For 7 crystals of space group C2, the table gives formation energy, effective hole mass and mean nearest-neighbour distance. The values come from PBE+D3 calculations run in CP2K 2026.2.

```
crystal      formation energy (eV/atom)  hole mass (mₑ)  mean nearest-neighbour distance (Å)
Zn6Te2Se3S                       −0.649           0.238                               2.4427
Mg2Cd2Te3Se                      −0.735           0.262                               2.6961
Zn6TeSe3S2                       −0.738           0.270                               2.3967
Bi4S3O3                          −0.719           0.470                               2.4142
Sb4S3O3                          −0.616           0.906                               2.2190
Hg3SeS2                          −0.196           1.223                               2.4436
As4S3O3                          −0.574           1.679                               1.9883
```

Crystals with a larger effective hole mass mostly have a higher formation energy as well. Compare Zn6TeSe3S2 with Zn6Te2Se3S. Zn6TeSe3S2 has the larger effective hole mass, 0.270 mₑ against 0.238 mₑ, and still its formation energy of −0.738 eV/atom is lower than the −0.649 eV/atom of Zn6Te2Se3S. The largest effective hole mass in the table belongs to As4S3O3, at 1.679 mₑ, and the smallest to Zn6Te2Se3S, at 0.238 mₑ.